### Results for crystals of the Cu3Au type: lattice parameters a

We calculated the lattice parameters a of 16 crystals of the Cu3Au type. The calculations used PBE+D3(BJ) and were run in VASP 6.6.1. The mean atomic mass is not a result of the calculations. It follows from the formula.

```
crystal,a (Å),mean atomic mass (u)
Ag3Au,4.07,130.1
ScGa3,4.05,63.5
Sn3Se,4.69,108.8
SrBi3,4.99,178.6
InAg3,4.16,109.6
ScRu3,3.89,87.0
Al3Pd,3.91,46.8
TiAl3,3.92,32.2
ScAl3,4.05,31.5
TiRh3,3.81,89.1
AgAu3,4.09,174.7
YPt3,4.07,168.5
AlNi3,3.52,50.8
ZnGe3,4.15,70.8
Tl3Cu,4.62,169.2
S3O,3.71,28.0
```

The largest lattice parameter a belongs to SrBi3, at 4.99 Å. The smallest belongs to AlNi3, at 3.52 Å. The mean atomic mass and the lattice parameter a tend to rise together. A higher mean atomic mass usually comes with a larger lattice parameter a. Compare TiRh3 with ScAl3. The mean atomic mass is 89.1 u for TiRh3 and 31.5 u for ScAl3. The lattice parameter a is 3.81 Å for TiRh3 and 4.05 Å for ScAl3, so it is smaller for the crystal with the higher mean atomic mass. Of the crystals in the table, 4 contain aluminium. They average 3.85 Å in lattice parameter a. The remaining crystals average 4.19 Å.